## Table of distance to the site's neighbours and change in volume per atom for point defects in crystals that contain cadmium

The distance to the site's neighbours and change in volume per atom shown here for 8 point defects in crystals that contain cadmium are calculated values. The unnamed code was used, with PBE as the method.

| crystal | crystal structure | defect | mean distance to neighbours (Å) | change in volume (%) |
|---|---|---|---|---|
| CdCuF4 | I4/mcm | Cr-doped, cell of 24 atoms | 1.9349 | 0.472 |
| ZnCdO2 | Cm | 25% Mn, +3% biaxial strain in the (10-10) plane | 2.0502 | 0.384 |
| CdS | I-4m2 | Li-doped, +2% biaxial strain in the (001) plane, cell of 32 atoms | 2.4838 | -1.267 |
| CdHg2Te3 | C2 | Cu-doped, cell of 24 atoms | 2.5358 | -3.872 |
| Cd3Hg2SeS4 | R3m | 25% In | 2.6179 | 1.459 |
| ZnCdAs4 | F222 | Te-doped, cell of 24 atoms | 2.8139 | 2.457 |
| Cd2Hg2Te3Se | R3m | In-doped, cell of 32 atoms | 2.8733 | 0.829 |
| CdSnTe3 | R3m | 25% Sb | 3.1120 | 0.121 |

Of all crystals in the table, Cu-doped CdHg2Te3 has the smallest change in volume per atom (-3.872 %) and Te-doped ZnCdAs4 the largest (2.457 %). When the change in volume per atom and the distance to the site's neighbours are compared across the table, no consistent relation is found.